Calculated density and mean nearest-neighbour distance of crystals of space group P6_3/mmc

The table below lists the density and mean nearest-neighbour distance of 12 crystals of space group P6_3/mmc, calculated with SevenNet-l3i5 in SevenNet 0.13.0.

```
crystal,density (g/cm³),mean nearest-neighbour distance (Å)
Li3P,1.5,2.4823
Na3As,2.3,2.9667
Cs3CuS,3.4,3.4127
NiSiGe,6.3,2.5278
Ti2InN,6.4,2.3260
Cr2GeC,7.0,2.1399
TiCo2,7.5,2.4724
Zr2GaFe3,7.7,2.6140
Ni3As,9.0,2.5310
AlAuO2,9.2,1.9922
Ni3Sb,9.6,2.5929
TaGe,9.7,2.5509
```

There is no evident trend linking density to mean nearest-neighbour distance in the data below. The largest mean nearest-neighbour distance in the table belongs to Cs3CuS (3.4127 Å), the smallest to AlAuO2 (1.9922 Å).